## Density and mean nearest-neighbour distance for a set of crystals that contain zirconium

Below are density and mean nearest-neighbour distance for 12 crystals that contain zirconium, as obtained from calculations with PBE in CP2K.

```
crystal     structure  density (g/cm³)  mean nearest-neighbour distance (Å)
ZrHf2NbN4        P2/m            10.67                                2.240
ZrHf3O8         P-42m             9.27                                2.053
ZrNb2N3          P2/m             7.78                                2.231
ZrHf2TiSi4       Pmm2             7.34                                2.682
ZrHfGe2O8        P422             7.13                                1.884
Zr6Sn2B         P-62m             6.93                                2.805
Zr5C2N3          R-3m             6.86                                2.316
ZrTi2MoN4         R3m             6.80                                2.158
Zr2HfTiSe8      P-42m             6.10                                2.599
ZrGeO4         P4/nbm             5.90                                1.886
ZrTiZn2O6          R3             5.34                                1.979
ZrTiSi4          F222             4.49                                2.609
```

In this table, mean nearest-neighbour distance and density appear unrelated. Of all entries, ZrHf2NbN4 shows the highest density (10.67 g/cm³) and ZrTiSi4 the lowest (4.49 g/cm³). Some of these crystals exist only on paper, and calculations of this kind cannot show whether all of them can be made.